Calculated maximum atomic spin moment and work function of films that contain oxygen

Below, 12 films that contain oxygen are listed together with their maximum atomic spin moment and work function, which were obtained from r2SCAN calculations in VASP 6.6.1. Before the values were calculated, the structures were relaxed with PBE.

```json
[
  {"crystal": "TiVO4(010)", "crystal structure": "Cmmm", "film": "9.9 Å", "max. spin moment of an atom (μB)": 1.4, "work function (eV)": 5.75},
  {"crystal": "MoGeO4(010)", "crystal structure": "Cmmm", "film": "13.4 Å", "max. spin moment of an atom (μB)": 1.4, "work function (eV)": 5.37},
  {"crystal": "VO2(001)", "crystal structure": "rutile", "film": "7.1 Å", "max. spin moment of an atom (μB)": 1.1, "work function (eV)": 5.22},
  {"crystal": "SrMnPbO4(001)", "crystal structure": "–", "film": "12 Å, Pb at the surface", "max. spin moment of an atom (μB)": 2.8, "work function (eV)": 4.50},
  {"crystal": "NbVO4(100)", "crystal structure": "I-4m2", "film": "5.8 Å", "max. spin moment of an atom (μB)": 1.7, "work function (eV)": 4.22},
  {"crystal": "TiWO4(100)", "crystal structure": "Imm2", "film": "4.0 Å", "max. spin moment of an atom (μB)": 1.1, "work function (eV)": 3.72},
  {"crystal": "Na2CuO2(010)", "crystal structure": "Immm", "film": "9.1 Å", "max. spin moment of an atom (μB)": 0.6, "work function (eV)": 3.25},
  {"crystal": "Sr2CrO4(001)", "crystal structure": "I4/mmm", "film": "12.7 Å", "max. spin moment of an atom (μB)": 2.0, "work function (eV)": 3.16},
  {"crystal": "GdO(110)", "crystal structure": "zinc blende", "film": "5.7 Å", "max. spin moment of an atom (μB)": 6.8, "work function (eV)": 3.01},
  {"crystal": "NaRuO2(11-20)", "crystal structure": "R-3m", "film": "4.7 Å", "max. spin moment of an atom (μB)": 1.4, "work function (eV)": 2.81},
  {"crystal": "PrH3O3(0001)", "crystal structure": "P6_3/m", "film": "3.7 Å", "max. spin moment of an atom (μB)": 1.9, "work function (eV)": 2.78},
  {"crystal": "Sr2VO4(001)", "crystal structure": "I4/mmm", "film": "19.2 Å", "max. spin moment of an atom (μB)": 1.0, "work function (eV)": 2.13}
]
```

No clear relation between the work function and the maximum atomic spin moment is seen in this table. The largest work function in the table is found for TiVO4(010) (5.75 eV), the smallest for Sr2VO4(001) (2.13 eV).